PBEsol calculations in VASP supply the formation energy, effective hole mass and effective electron mass for the 11 crystals that contain silicon of this table. No calculation is needed for the mean atomic mass, which the formula fixes.

```json
[
  {"crystal": "YTaSiGeO8", "structure": "I-4m2", "formation energy (eV/atom)": -2.77, "mean atomic mass (u)": 42, "hole mass (mₑ)": 2.5, "electron mass (mₑ)": 1.640},
  {"crystal": "YInSi2O7", "structure": "C2", "formation energy (eV/atom)": -2.84, "mean atomic mass (u)": 34, "hole mass (mₑ)": 2.4, "electron mass (mₑ)": 0.461},
  {"crystal": "VInSi2O8", "structure": "I-4m2", "formation energy (eV/atom)": -2.25, "mean atomic mass (u)": 29, "hole mass (mₑ)": 2.1, "electron mass (mₑ)": 1.998},
  {"crystal": "ZrSi3O8", "structure": "P3m1", "formation energy (eV/atom)": -2.91, "mean atomic mass (u)": 25, "hole mass (mₑ)": 1.7, "electron mass (mₑ)": 0.699},
  {"crystal": "HfSi2GeO8", "structure": "Imm2", "formation energy (eV/atom)": -2.64, "mean atomic mass (u)": 36, "hole mass (mₑ)": 1.5, "electron mass (mₑ)": 0.384},
  {"crystal": "Si3GeSn4O16", "structure": "Immm", "formation energy (eV/atom)": -2.06, "mean atomic mass (u)": 37, "hole mass (mₑ)": 1.3, "electron mass (mₑ)": 0.252},
  {"crystal": "Zn2Ag4Si2S5O3", "structure": "P1", "formation energy (eV/atom)": -0.86, "mean atomic mass (u)": 52, "hole mass (mₑ)": 1.2, "electron mass (mₑ)": 0.265},
  {"crystal": "HfSi5N8", "structure": "Pm", "formation energy (eV/atom)": -1.21, "mean atomic mass (u)": 31, "hole mass (mₑ)": 1.2, "electron mass (mₑ)": 0.913},
  {"crystal": "Si4Ge3SnC8", "structure": "R3m", "formation energy (eV/atom)": 0.16, "mean atomic mass (u)": 34, "hole mass (mₑ)": 0.5, "electron mass (mₑ)": 0.330},
  {"crystal": "SrSi2", "structure": "Pnma", "formation energy (eV/atom)": -0.36, "mean atomic mass (u)": 48, "hole mass (mₑ)": 0.3, "electron mass (mₑ)": 0.345},
  {"crystal": "Si3Ge2", "structure": "C2/m", "formation energy (eV/atom)": 0.01, "mean atomic mass (u)": 46, "hole mass (mₑ)": 0.2, "electron mass (mₑ)": 0.252}
]
```

Crystals with a larger effective hole mass tend to have a lower formation energy, though not in every case. YTaSiGeO8 runs against this: its effective hole mass is larger than that of ZrSi3O8 (2.5 mₑ against 1.7 mₑ), yet its formation energy is higher (-2.77 eV/atom against -2.91 eV/atom). Si4Ge3SnC8 has the highest formation energy in the table (0.16 eV/atom). The lowest belongs to ZrSi3O8 (-2.91 eV/atom).